Point defects in crystals that contain manganese: calculated gap between filled and empty levels and maximum atomic spin moment

Calculated values of the gap between filled and empty levels and maximum atomic spin moment are presented for 11 point defects in crystals that contain manganese. The calculations were carried out with CP2K 2026.2 at the PBE level. The calculations employ structures relaxed in advance with PBEsol.

<table>
<tr><th>crystal</th><th>crystal structure</th><th>defect</th><th>gap between filled and empty levels (eV)</th><th>max. spin moment of an atom (μB)</th></tr>
<tr><td>Ca2Ti2MnO8</td><td>C2/m</td><td>F interstitial, cell of 27 atoms</td><td>0.000</td><td>2.590</td></tr>
<tr><td>Mn3Zn2O8</td><td>P6_3mc</td><td>Al-doped, cell of 26 atoms</td><td>0.000</td><td>2.767</td></tr>
<tr><td>Li2MnF4</td><td>Cmmm</td><td>Mn-on-Li antisite, cell of 28 atoms</td><td>0.867</td><td>4.917</td></tr>
<tr><td>TiMnO3</td><td>R-3</td><td>Sb-doped, cell of 40 atoms</td><td>0.265</td><td>4.616</td></tr>
<tr><td>Lu2MnS4</td><td>spinel</td><td>C interstitial, cell of 29 atoms</td><td>0.610</td><td>4.667</td></tr>
<tr><td>MnZnTe2</td><td>P-4m2</td><td>Mn vacancy, cell of 31 atoms</td><td>0.000</td><td>4.635</td></tr>
<tr><td>MnCd4Te5</td><td>I-4</td><td>Te vacancy (next to 4 Cd), cell of 29 atoms</td><td>0.884</td><td>4.648</td></tr>
<tr><td>Ca6MnN5</td><td>P6_3/mcm</td><td>Ca interstitial, cell of 25 atoms</td><td>0.000</td><td>2.167</td></tr>
<tr><td>MnTl2GeTe4</td><td>I-42m</td><td>Sn-doped, cell of 32 atoms</td><td>0.032</td><td>4.720</td></tr>
<tr><td>MnCdS2</td><td>R3m</td><td>Cd vacancy, cell of 27 atoms</td><td>0.000</td><td>4.642</td></tr>
<tr><td>MnO</td><td>R-3m</td><td>Li interstitial, cell of 29 atoms</td><td>0.000</td><td>4.604</td></tr>
</table>

In broad terms, the maximum atomic spin moment tends to be larger where the gap between filled and empty levels is larger. Comparing Sb-doped TiMnO3 with the Cd vacancy in MnCdS2 illustrates a departure from the trend. With a gap between filled and empty levels of 0.265 eV against 0.000 eV, Sb-doped TiMnO3 might be expected to follow the pattern, yet its maximum atomic spin moment of 4.616 μB is smaller than the 4.642 μB found for the Cd vacancy in MnCdS2. Of the crystals considered, the Mn-on-Li antisite in Li2MnF4 has the largest maximum atomic spin moment, at 4.917 μB, whereas the Ca interstitial in Ca6MnN5 has the smallest, at 2.167 μB.